Table of substitution energy, distance to the site's neighbours and change in volume per atom for indium-doped crystals

The table lists the substitution energy, distance to the site's neighbours and change in volume per atom of 8 indium-doped crystals, as calculated with MACE-MPA-0 in MACE.

| crystal | crystal structure | defect | substitution energy (eV) | mean distance to neighbours (Å) | change in volume (%) |
|---|---|---|---|---|---|
| BN | zinc blende | In-doped, cell of 54 atoms | 10.36 | 1.90 | 4.476 |
| Si3N4 | P6_3/m | In-doped, cell of 28 atoms | 5.48 | 2.04 | 4.654 |
| Ge2SiN4 | Cc | In-doped, cell of 28 atoms | 1.58 | 2.13 | 2.920 |
| TiMoN2 | P3m1 | In-doped, cell of 32 atoms | 3.53 | 2.33 | 2.045 |
| CdCu2SnSe4 | I-42m | In-doped, cell of 32 atoms | -0.35 | 2.63 | 0.013 |
| HfSnS4 | Imma | In-doped, cell of 24 atoms | 3.97 | 2.66 | 0.325 |
| TiSi | Cmmm | In-doped, +0.8% biaxial strain in the (010) plane, cell of 32 atoms | 1.32 | 2.85 | 2.610 |
| ZnAg6Si | Pmm2 | In-doped, cell of 32 atoms | 0.14 | 2.97 | 1.698 |

In general, the distance to the site's neighbours is smaller where the substitution energy is higher. An exception is seen for In-doped HfSnS4 and In-doped Ge2SiN4: In-doped HfSnS4 has the higher substitution energy of the two (3.97 eV against 1.58 eV), yet its distance to the site's neighbours is larger (2.66 Å against 2.13 Å). At the top of the range in substitution energy stands In-doped BN with 10.36 eV. At the bottom stands In-doped CdCu2SnSe4 with -0.35 eV. Among the listed crystals, 4 contain nitrogen. Their mean substitution energy is 5.24 eV, compared with 1.27 eV for the rest. The defect energies refer to the pure elements as the source and sink of exchanged atoms. The defects are neutral.